Elastic constant C12 and Young's modulus across a set of crystals of the CsCl type

Using GPAW at the r2SCAN level, we computed the elastic constant C12 and Young's modulus of 11 crystals of the CsCl type. The table collects these results. No calculation is behind the mean atomic mass. The formula of each crystal determines it.

| crystal | mean atomic mass (u) | C12 (GPa) | Young's modulus (GPa) |
|---|---|---|---|
| CsBr | 106.4 | 7.94 | 24 |
| RbAu | 141.2 | 11.37 | 23 |
| LaAg | 123.4 | 45.39 | 51 |
| YCd | 100.7 | 50.49 | 82 |
| ScCd | 78.7 | 63.03 | 95 |
| ScCo | 51.9 | 80.14 | 176 |
| ZrZn | 78.3 | 94.96 | 137 |
| HfZn | 121.9 | 108.84 | 141 |
| TiRu | 74.5 | 118.51 | 302 |
| GaPd | 88.1 | 146.17 | 84 |
| CuPd | 85.0 | 161.28 | 132 |

Crystals with a higher Young's modulus mostly have a higher elastic constant C12 as well, although this is a tendency rather than a strict rule. A counterexample is found in ScCo and GaPd: 176 GPa against 84 GPa in Young's modulus, so ScCo has the higher Young's modulus, but 80.14 GPa against 146.17 GPa in elastic constant C12, so its elastic constant C12 is lower. No crystal in the table exceeds CuPd in elastic constant C12 (161.28 GPa), and none falls below CsBr (7.94 GPa).